This exercise uses calculated data for 8 crystals of four elements. The table gives density, volume per atom and density of states near the Fermi level, obtained with PW91 in VASP 6.6.1.

| crystal | density (g/cm³) | volume per atom (Å³) | DOS within 0.2 eV of the Fermi level (states/eV per atom) |
|---|---|---|---|
| Ti2VSi5Ge (I4mm) | 4.66 | 14.24 | 0.69 |
| Al2InAsN4 (P-42m) | 4.76 | 13.07 | 0.11 |
| VMo2Si5Ge (I4mm) | 6.12 | 13.74 | 0.28 |
| Al4NiRhRu2 (R-3m) | 7.43 | 13.18 | 0.19 |
| Na2Re2AsP (P4mm) | 7.63 | 19.01 | 0.51 |
| SrHfCu2Sb4 (P4mm) | 7.72 | 23.65 | 0.38 |
| ScNbFe2Mo2 (Imm2) | 7.93 | 15.40 | 1.10 |
| HfMoPC (P3m1) | 9.51 | 13.86 | 0.46 |

The highest density of states near the Fermi level in the table belongs to ScNbFe2Mo2, at 1.10 states/eV per atom. The lowest belongs to Al2InAsN4, at 0.11 states/eV per atom. A tendency appears when we sort by the volume per atom. As the volume per atom becomes larger, the density of states near the Fermi level mostly becomes higher. An exception to the trend: SrHfCu2Sb4 has a larger volume per atom than Ti2VSi5Ge (23.65 Å³ against 14.24 Å³), but a lower density of states near the Fermi level (0.38 states/eV per atom against 0.69 states/eV per atom).